We calculated the density of states near the Fermi level, density and volume per atom of 12 crystals of space group R-3m using vdW-DF-cx as implemented in SIESTA. The table below collects the values.

```
crystal     DOS within 0.2 eV of the Fermi level (states/eV per atom)  density (g/cm³)  volume per atom (Å³)
PdRhO2                                                          0.182             8.37                 11.97
CoPdO2                                                          0.201             8.03                 10.21
In2Te3                                                          0.277             6.58                 30.90
Cu                                                              0.290             9.24                 11.42
CaLi4HgSn2                                                      0.326             5.17                 20.30
Sr2InCdHg4                                                      0.392            10.09                 24.78
LiMg                                                            0.407             1.22                 21.30
GaInTe2                                                         0.441             6.49                 28.13
La2TeI2                                                         0.477             5.84                 37.51
Lu4Ag2AuPt                                                      0.533            13.05                 20.80
Ca2P                                                            0.599             1.87                 32.84
BiTe                                                            0.626             8.46                 33.02
```

- At one end of the range was BiTe, with a density of states near the Fermi level of 0.626 states/eV per atom. At the other was PdRhO2, with 0.182 states/eV per atom.
- Broadly, the crystals with the higher densities of states near the Fermi level were also those with the larger volumes per atom.
- One exception was Lu4Ag2AuPt compared with In2Te3. Its density of states near the Fermi level was higher, at 0.533 states/eV per atom versus 0.277 states/eV per atom, but its volume per atom, at 20.80 Å³, was smaller than the 30.90 Å³ of In2Te3.
- The comparison of Ca2P with La2TeI2 turned up a further case. The density of states near the Fermi level of Ca2P was higher (0.599 states/eV per atom versus 0.477 states/eV per atom), and yet the volume per atom of Ca2P was smaller (32.84 Å³ versus 37.51 Å³).

The calculations left open whether all of these crystals could be made. A few existed only as predictions on paper.